Results for crystals that contain yttrium: effective hole mass, band gap and effective electron mass

Below are the effective hole mass, band gap and effective electron mass of 10 crystals that contain yttrium. They were calculated with GPAW 26.7.0, using GLLB-SC. Structural relaxation had been done earlier with PBE, and those structures were used as input. The column for mean atomic mass was derived from the chemical formula, not calculated.

```
crystal,structure,hole mass (mₑ),mean atomic mass (u),band gap (eV),electron mass (mₑ)
Cs2YAgCl6,Fm-3m,0.95,67.53,6.44,0.498
RbYS2,R-3m,0.70,59.62,4.60,0.623
KYS2,R-3m,0.70,48.03,4.57,0.629
NaYS2,R-3m,0.69,44.00,4.41,0.588
YAl4BN6,P3m1,0.98,24.31,4.27,0.472
Y2ZnSe4,I-42m,0.96,79.87,2.94,0.856
YTlS2,R-3m,0.39,89.35,2.83,0.943
YScGaN3,P3m1,0.64,40.93,2.39,0.435
YScIn2N4,Fmmm,0.60,52.44,2.25,0.219
Y3ZnTlAs4,P-43m,0.74,92.91,1.84,0.686
```

As a tendency, the effective electron mass was larger for crystals with a higher mean atomic mass. Cs2YAgCl6 was an exception when compared with KYS2. Its mean atomic mass was higher, 67.53 u against 48.03 u, and yet its effective electron mass was smaller, 0.498 mₑ against 0.629 mₑ. Of the entries, 3 contain nitrogen. Their mean effective electron mass was 0.375 mₑ, compared with 0.689 mₑ for the others.